Table of change in volume per atom and substitution energy for point defects in crystals that contain tungsten

For 16 point defects in crystals that contain tungsten the change in volume per atom and substitution energy were computed with rev-vdW-DF2, using VASP 6.6.1, and the results are listed below.

| crystal | crystal structure | defect | change in volume (%) | substitution energy (eV) |
|---|---|---|---|---|
| NbWTe4 | P-6m2 | Sc-doped, cell of 24 atoms | 1.857 | -0.661 |
| NbReW2S8 | Pmm2 | Ta-doped, cell of 24 atoms | 1.277 | -0.629 |
| WMoTe3Se | P3m1 | S-doped, cell of 24 atoms | -0.710 | -0.377 |
| Nb2WMoS8 | Pmm2 | Ta-doped, cell of 24 atoms | 0.185 | 0.035 |
| TaWTeS3 | P3m1 | V-doped, cell of 24 atoms | -1.388 | 0.587 |
| WMoO4 | P-6m2 | Cr-doped, +2% biaxial strain in the (0001) plane, cell of 24 atoms | -0.816 | 0.842 |
| WMoTe2S2 | P3m1 | Br-doped, cell of 24 atoms | 1.062 | 0.996 |
| WMoTeS3 | P3m1 | As-doped, cell of 24 atoms | -0.174 | 1.571 |
| NbWSe2S2 | P-6m2 | P-doped, cell of 24 atoms | -0.528 | 1.623 |
| NbWTeSe3 | P3m1 | Sb-doped, −1% biaxial strain in the (0001) plane, cell of 24 atoms | -0.279 | 1.902 |
| NbW2SnS8 | P-6m2 | P-doped, cell of 36 atoms | 0.113 | 2.133 |
| W3MoSe4S4 | Pmm2 | Sb-doped, cell of 24 atoms | 1.609 | 2.159 |
| W2Se3S | P3m1 | Sb-doped, cell of 24 atoms | 1.426 | 2.162 |
| ZrWSeS3 | P3m1 | Fe-doped, cell of 24 atoms | -0.525 | 2.430 |
| WMoTe2Se2 | P3m1 | Sb-doped, +2.25% biaxial strain in the (0001) plane, cell of 24 atoms | 0.988 | 3.279 |
| NbWTe2S2 | P-6m2 | In-doped, cell of 24 atoms | 4.191 | 3.286 |

The substitution energy is highest for In-doped NbWTe2S2, with 3.286 eV, and lowest for Sc-doped NbWTe4, with -0.661 eV. Comparing the change in volume per atom with the substitution energy across the table, no obvious trend shows up.

The defect energies are for neutral defects, with atoms exchanged with the pure elements.